**Band gap, electron affinity and ionisation energy for a set of films that contain phosphorus**

For 8 films that contain phosphorus, the band gap, electron affinity and ionisation energy were calculated with PBE in GPAW and collected in the table below. The crystal structures had been relaxed with PBEsol before these calculations.

```
crystal         crystal structure    film  band gap (eV)  electron affinity (eV)  ionisation energy (eV)
CdGeAsP(11-20)                R3m  10.2 Å           0.15                   4.613                   4.760
Al3In2P5(100)                Imm2   6.0 Å           0.52                   4.913                   5.436
InBP2(11-20)                  R3m   3.6 Å           1.23                   3.980                   5.207
GaInSbP(11-20)               P3m1   4.2 Å           1.40                   3.834                   5.239
AlInP2(11-20)                P3m1   8.0 Å           1.79                   3.704                   5.498
AlGaIn2P4(010)                 Cm   4.0 Å           2.01                   3.581                   5.587
Ga3As2P(10-10)             P6_3mc   3.4 Å           1.85                   3.438                   5.284
Ga2PN(11-20)                 P3m1   3.5 Å           2.33                   3.142                   5.468
```

At the two ends of the range of band gap stood Ga2PN(11-20) with 2.33 eV and CdGeAsP(11-20) with 0.15 eV. A larger band gap tended to go with a smaller electron affinity in this table. Not every pair followed it. Al3In2P5(100) had a larger band gap than CdGeAsP(11-20) (0.52 eV against 0.15 eV), but an electron affinity of 4.913 eV, which was larger than the 4.613 eV of CdGeAsP(11-20). Of the crystals in the table, 4 contain gallium. Their mean band gap was 1.90 eV, against 0.92 eV for the others.